**Table of formation energy, Poisson's ratio and Debye temperature for crystals that contain silicon**

We calculate the formation energy, Poisson's ratio and Debye temperature of 13 crystals that contain silicon with SevenNet-0, using SevenNet, and collect the results below.

| crystal | structure | formation energy (eV/atom) | Poisson's ratio | elastic Debye temperature (K) |
|---|---|---|---|---|
| Si2Sn2Pb | R3m | 0.2832 | 0.39 | 157.8 |
| Ba3Cu3SiGe2 | R32 | -0.3669 | 0.32 | 196.0 |
| Sr2SiN2Cl2 | C2/m | -1.3865 | 0.32 | 268.0 |
| CoNiRu2Si4 | Cmmm | -0.4814 | 0.42 | 299.7 |
| ZrTiTaNiSi4 | Pm | -0.6236 | 0.35 | 347.6 |
| TiCo2MoSi2 | Pmn2_1 | -0.7405 | 0.39 | 400.8 |
| Hf2SiGeO8 | I-4 | -2.8945 | 0.32 | 520.7 |
| SiO2 | P6_222 | -2.8344 | 0.38 | 522.8 |
| CdSi2GeO7 | C2 | -2.1553 | 0.33 | 531.5 |
| Mg3Si2Ge2SnN8 | P1 | -0.6613 | 0.29 | 560.8 |
| Sc2SiGeO7 | Cm | -2.8922 | 0.32 | 568.0 |
| Hf2SiGeO8 | P2/m | -2.7577 | 0.28 | 585.6 |
| NaLiAl2Si4O12 | C2 | -2.7942 | 0.25 | 730.0 |

Crystals with a higher Debye temperature mostly have a lower formation energy. Compare Hf2SiGeO8 (P2/m) and Hf2SiGeO8 (I-4). The Debye temperature of Hf2SiGeO8 (P2/m) is higher, 585.6 K against 520.7 K, yet its formation energy of -2.7577 eV/atom is higher than the -2.8945 eV/atom of Hf2SiGeO8 (I-4). Splitting the table, the 6 crystals that contain oxygen give a mean Debye temperature of 576.4 K, the remaining ones 318.7 K.